### Calculated net spin moments per atom for crystals of two elements

For 7 crystals of two elements, the table gives the net spin moments per atom as calculated with AM05 in VASP. The crystal structures were relaxed beforehand with PBE, a different method from the one used for these values. The mean atomic mass follows from the chemical formula alone and did not need any calculation.

```
crystal            net moment per atom (μB)  mean atomic mass (u)
Co2Ru (CdI2 type)                     0.989                  73.0
Fe5Pt3 (Im-3m)                        1.984                 108.1
CoCu (P3m1)                           0.798                  61.2
Ni3Pd (P4/mmm)                        0.559                  70.6
Ni2O3 (R-3c)                          0.000                  33.1
Mn5Sn3 (P6_3/mcm)                     1.887                  78.9
CoPd (C2/m)                           1.098                  82.7
```

At the top of the range of net spin moment per atom is Fe5Pt3 with 1.984 μB. At the bottom is Ni2O3 with 0.000 μB. On the whole, the mean atomic mass is higher where the net spin moment per atom is larger. CoCu goes against this tendency. Its net spin moment per atom is larger than that of Ni3Pd (0.798 μB against 0.559 μB), yet its mean atomic mass, 61.2 u, is lower than the 70.6 u of Ni3Pd.